Point defects in crystals that contain tungsten and their change in volume per atom and density of states near the Fermi level

The table lists change in volume per atom and density of states near the Fermi level for 12 point defects in crystals that contain tungsten. All values were calculated with HSE06 in the unnamed plane-wave code.

```
crystal    crystal structure                      defect  change in volume (%)  DOS within 0.4 eV of the Fermi level (states/eV per atom)
WSi2                  I4/mmm  Sc-doped, cell of 27 atoms                   1.8                                                       0.15
Rh3W                P6_3/mmc  Ta-doped, cell of 24 atoms                   0.5                                                       0.52
Al2WMo5                P-4m2  Mn-doped, cell of 32 atoms                  -1.1                                                       0.39
WB2                 P6_3/mmc  Ga-doped, cell of 48 atoms                   2.7                                                       0.22
W                        bcc   Y-doped, cell of 32 atoms                   1.4                                                       0.31
Nb2WSi3C6               P3m1  Sn-doped, cell of 48 atoms                   4.3                                                       0.22
Ir3W                P6_3/mmc  Ag-doped, cell of 24 atoms                   0.8                                                       0.44
W2B                   I4/mcm  Nb-doped, cell of 24 atoms                   0.6                                                       0.41
Ta15W                  Pm-3m   V-doped, cell of 32 atoms                  -0.8                                                       1.05
Ta4Ru3W               I4/mmm  Zr-doped, cell of 32 atoms                   0.6                                                       0.52
WN                   WC type   F-doped, cell of 36 atoms                   2.7                                                       0.32
Nb4WMo3               P4/mmm  Mn-doped, cell of 32 atoms                  -0.7                                                       0.57
```

- On the whole, change in volume per atom runs against density of states near the Fermi level: where the density of states near the Fermi level is higher, the change in volume per atom tends to be smaller.
- Zr-doped Ta4Ru3W and Mn-doped Al2WMo5 go against this: Zr-doped Ta4Ru3W has the higher density of states near the Fermi level of the two (0.52 states/eV per atom against 0.39 states/eV per atom), yet its change in volume per atom is larger, 0.6 % against -1.1 %.
- Density of states near the Fermi level ranges from 0.15 states/eV per atom for Sc-doped WSi2 up to 1.05 states/eV per atom for V-doped Ta15W.